## Crystals that contain tellurium: densities of states near the Fermi level

Calculations with r2SCAN in GPAW give the densities of states near the Fermi level for the 13 crystals that contain tellurium in the table below. The atomic positions and cell shapes come from an earlier relaxation with r2SCAN+D3(BJ). The mean atomic mass is not a result of the calculations. It follows directly from the formula of each crystal.

| crystal | DOS within 0.2 eV of the Fermi level (states/eV per atom) | mean atomic mass (u) |
|---|---|---|
| TaWTe2Se2 (P3m1) | 0.470 | 130 |
| TiTe2 (CdI2 type) | 0.421 | 101 |
| TaMoTe2Se2 (P3m1) | 0.467 | 115 |
| ZrTeSe2 (Pm) | 0.114 | 94 |
| TaTe2 (C2/m) | 0.364 | 145 |
| ZrTeS2 (Pm) | 0.036 | 71 |
| ZrSnTe4 (P-3m1) | 0.235 | 120 |
| YNbTe2Se2 (P-6m2) | 0.890 | 99 |
| TaNbTe2Se2 (P3m1) | 0.890 | 114 |
| HfPtTeSe3 (Pm) | 0.104 | 123 |
| HfTe2 (CdI2 type) | 0.156 | 145 |
| ScNbTe2Se2 (P-6m2) | 0.968 | 92 |
| NbGaTe2Se2 (P-6m2) | 1.088 | 96 |

For these crystals, the mean atomic mass does not rise or fall in any regular way with the density of states near the Fermi level. Of all the crystals in the table, NbGaTe2Se2 has the highest density of states near the Fermi level, 1.088 states/eV per atom, and ZrTeS2 the lowest, 0.036 states/eV per atom. If we take the 4 crystals that contain niobium, their density of states near the Fermi level averages 0.959 states/eV per atom. For the rest of the table the average is 0.263 states/eV per atom.